Calculations with LDA in VASP gave the volume per atom and density listed here. The table holds 12 crystals that contain strontium. Unlike the other columns, the mean atomic mass is not computed. The formula gives it.

```
crystal                    volume per atom (Å³)  mean atomic mass (u)  density (g/cm³)
SrCa3 (Cu3Au type)                        40.56                  52.0            2.127
SrTl (CsCl type)                          30.92                 146.0            7.841
SrIrS3 (cubic perovskite)                 20.35                  75.2            6.137
SrMg3 (P-6m2)                             27.78                  40.1            2.399
Sr2Ti (CdI2 type)                         32.22                  74.4            3.833
SrCuS2 (P4/nmm)                           19.63                  53.8            4.553
SrPd2As2 (I4/mmm)                         18.90                  90.1            7.913
SrSn2As2 (R-3m)                           26.41                  95.0            5.972
RbSr3 (Fm-3m)                             51.77                  87.1            2.793
SrCd3 (Fm-3m)                             23.56                 106.2            7.486
SrIrO3 (cubic perovskite)                 12.10                  65.6            8.998
SrFeO3 (cubic perovskite)                 10.42                  38.3            6.102
```

Sort the crystals by density. The volume per atom then mostly falls along the list. So a higher density tends to go with a smaller volume per atom. Compare SrTl with SrCuS2. SrTl has the higher density: 7.841 g/cm³ against 4.553 g/cm³. Its volume per atom is larger, though: 30.92 Å³ against 19.63 Å³. The mean atomic mass of SrTl is 146.0 u. For SrCuS2 it is 53.8 u. This is why SrTl is the denser crystal, even with the larger volume per atom. Density depends only on these two quantities. SrIrO3 has the highest density, at 8.998 g/cm³. SrCa3 has the lowest, at 2.127 g/cm³.